Density, maximum zone-centre phonon frequency without LO shift and mean nearest-neighbour distance for a set of crystals that contain caesium

Given: the density, maximum zone-centre phonon frequency without LO shift and mean nearest-neighbour distance of 7 crystals that contain caesium, as calculated with PET-MAD-S 1.6 in UPET 0.3.1.

```
crystal     structure  density (g/cm³)  max. phonon at Γ, no LO shift (cm⁻¹)  mean nearest-neighbour distance (Å)
CsCdI2Br         Pmmm            4.947                                149.86                               3.1112
CsGeIBr2         Amm2            4.184                                175.77                               2.9137
Cs2NF            Imm2            4.615                                239.53                               2.8891
Cs2AgAsCl6      Fm-3m            3.864                                275.61                               2.7686
CsRbPb2F6      P4/mmm            5.595                                392.53                               2.5760
CsScCl4      P4_2/nmc            2.302                                426.54                               2.5466
CsAlH4         Cmc2_1            2.761                               1853.32                               1.8725
```

Ranking by maximum zone-centre phonon frequency without LO shift gives the ranking by mean nearest-neighbour distance turned around, with no exception. At 1853.32 cm⁻¹, the maximum zone-centre phonon frequency without LO shift of CsAlH4 is the highest. At 149.86 cm⁻¹, that of CsCdI2Br is the lowest.